# Density, formation energy and volume per atom across a set of crystals that contain carbon

The table lists density, formation energy and volume per atom for 14 crystals that contain carbon. All values were calculated with PBE in GPAW.

```
crystal	density (g/cm³)	formation energy (eV/atom)	volume per atom (Å³)
HfTa5C6 (P-3m1)	14.0	-0.72	11.424
TaMoCN (P3m1)	11.7	-0.44	10.780
Ta2NbMoC4 (Cmm2)	11.0	-0.22	11.301
SnPb2C (P6_3mc)	8.5	0.83	26.491
NbGe2Pb2C (P3m1)	8.0	0.67	22.936
HfSiC2 (P-4m2)	7.2	0.02	13.329
GeSn3C2 (I-4m2)	6.2	0.71	20.233
NbGaC2 (P6_3mc)	5.6	0.31	13.879
Si5Ge2PbC4 (Pmm2)	5.0	0.44	14.980
Si6Ge3Sn2C5 (Imm2)	4.5	0.50	15.606
Si5GeC6 (P31m)	3.6	-0.14	10.841
Sr2LiCBr (P4/mmm)	3.6	-0.38	25.396
Si2GeCO8 (C2)	3.0	-1.90	12.372
CO2 (P6_222)	3.0	-0.59	8.235
```

Consider the 3 crystals that contain tantalum. Their density averages 12.2 g/cm³. The remaining crystals average 5.3 g/cm³. No clear tendency links the density to the formation energy in these data. Volumes from PBE are usually slightly larger than measured. As a result, the densities are slightly too low.